Data on crystals of space group I4/mmm: elastic constant C13, formation energy and elastic constant C12

Calculated with PBEsol in the unnamed plane-wave code, the elastic constant C13, formation energy and elastic constant C12 of 9 crystals of space group I4/mmm are set out below.

| crystal | C13 (GPa) | formation energy (eV/atom) | C12 (GPa) |
|---|---|---|---|
| Mn2Al | 174 | -0.293 | 120.9 |
| Hf2WC3 | 117 | -0.621 | 231.5 |
| Ba2HfSe4 | 27 | -1.755 | 21.3 |
| Lu3InN4 | 102 | -1.380 | 90.0 |
| Al3Sb | 63 | 0.170 | 72.8 |
| ZrH2 | 115 | -0.674 | 98.2 |
| HfTa3C4 | 124 | -0.783 | 129.3 |
| Zr4Bi4C | 57 | 0.269 | 43.4 |
| NiRu2Si6 | 170 | -0.389 | 152.9 |

Where the elastic constant C13 is higher, the elastic constant C12 is generally higher too. The tendency does not hold for Mn2Al and Hf2WC3. Here the crystal with the higher elastic constant C13, Mn2Al (174 GPa against 117 GPa), has the lower elastic constant C12 (120.9 GPa against 231.5 GPa). Compare Hf2WC3 and ZrH2: the elastic constant C13 differs little (117 GPa against 115 GPa), while the elastic constant C12 differs markedly (231.5 GPa against 98.2 GPa).